Below are 6 crystals that contain molybdenum. Their densities of states near the Fermi level were calculated with PBEsol+SOC. The program was Elk 10.4.9. The crystal structures were relaxed beforehand with PBEsol. The mean atomic mass is not a result of the calculations. It follows from the formula.

```
crystal  structure  DOS within 0.2 eV of the Fermi level (states/eV per atom)  mean atomic mass (u)
Ta5Mo3         R32                                                       1.08                   149
TaMo     CsCl type                                                       0.56                   138
WMo      CsCl type                                                       0.51                   140
NbMo     CsCl type                                                       0.57                    94
AlPtMo6       Pm-3                                                       0.54                   100
FeMo2B2     P4/mbm                                                       0.54                    54
```

Ta5Mo3 has the highest density of states near the Fermi level, with 1.08 states/eV per atom. WMo has the lowest, with 0.51 states/eV per atom. Compare the density of states near the Fermi level with the mean atomic mass. No clear pattern appears. A similar density of states near the Fermi level does not mean a similar mean atomic mass. TaMo and NbMo show this. Their densities of states near the Fermi level are 0.56 states/eV per atom and 0.57 states/eV per atom, their mean atomic masses 138 u and 94 u.